Here 8 crystals of space group P4/mmm are set side by side by their net spin moment per atom, density of states near the Fermi level and mean nearest-neighbour distance. Every value was computed with PBEsol using VASP.

```
crystal	net moment per atom (μB)	DOS within 0.2 eV of the Fermi level (states/eV per atom)	mean nearest-neighbour distance (Å)
FePd6Sb	0.568	0.7	2.718
VGe2Pb	0.381	0.5	2.596
Fe5Ni3Pt2	1.599	0.7	2.515
Mn2Fe3Ni	1.498	1.5	2.397
SmTi2AlN	1.225	1.9	2.315
Ba2MnCoO6	0.548	0.6	2.073
LuTiAl2O6	0.100	0.3	1.954
FeNiN	0.758	0.7	1.875
```

Broadly speaking, a higher density of states near the Fermi level goes hand in hand with a larger net spin moment per atom in this table. SmTi2AlN and Fe5Ni3Pt2 go against the tendency: SmTi2AlN has the higher density of states near the Fermi level of the two (1.9 states/eV per atom against 0.7 states/eV per atom), while its net spin moment per atom is smaller (1.225 μB against 1.599 μB).

LuTiAl2O6 has the smallest net spin moment per atom in the table (0.100 μB), and Fe5Ni3Pt2 the largest (1.599 μB). The 3 crystals in the table that contain nickel have a mean net spin moment per atom of 1.285 μB, compared with 0.564 μB for the rest.

Calculations of this kind cannot tell whether all of these crystals can actually be made, and some of them exist only on paper.